# Computed band gap and density of crystals of space group P6_3mc

We ran r2SCAN+rVV10 calculations in VASP 6.6.1 on 17 crystals of space group P6_3mc, and the table shows the resulting band gap and density. While the other values are calculated, the mean atomic mass is read off from the composition given by the formula.

```
crystal	mean atomic mass (u)	band gap (eV)	density (g/cm³)
TiTe2	101	0.0	6.000
MoPI	85	0.0	6.688
NbTeSe	100	0.0	6.627
BaSrMg4	54	0.0	2.772
SnS2	61	1.6	4.404
YTeCl	84	1.8	4.494
SrSnSe3	89	0.0	5.064
InTeCl	93	0.9	4.995
HfTeSe	128	0.3	7.562
SrCaMg4	37	0.0	2.110
PtSeS	102	0.6	8.229
HfS2	81	1.4	5.964
VTe2	102	0.0	6.420
MoSeS	69	0.0	6.025
MoTeS	85	0.6	6.614
GaInSe2	86	0.9	5.262
MnTe2	103	0.0	6.417
```

The density ranges from 2.110 g/cm³ for SrCaMg4 up to 8.229 g/cm³ for PtSeS. There is a general tendency for the mean atomic mass to be higher in crystals whose density is higher, with some exceptions. One exception to this is MoPI, which has a higher density than TiTe2 (6.688 g/cm³ against 6.000 g/cm³), yet its mean atomic mass of 85 u is lower than the 101 u of TiTe2. The atoms of TiTe2 weigh more on average than those of MoPI, yet TiTe2 is less dense. This is because each atom occupies 28.0 Å³, against 21.0 Å³ in MoPI, and density is mean atomic mass over volume per atom. A further exception is found in MoSeS and InTeCl, where MoSeS has the higher density of the two (6.025 g/cm³ versus 4.995 g/cm³) while its mean atomic mass (69 u) is lower than that of InTeCl (93 u). Density is the mean atomic mass divided by the volume per atom, so the lower density of InTeCl compared with MoSeS, despite its heavier atoms, comes down to space: 30.8 Å³ per atom for InTeCl against 19.0 Å³ for MoSeS. If we separate out the 3 crystals that contain strontium, their mean density is 3.315 g/cm³, against 6.122 g/cm³ for the remainder of the table.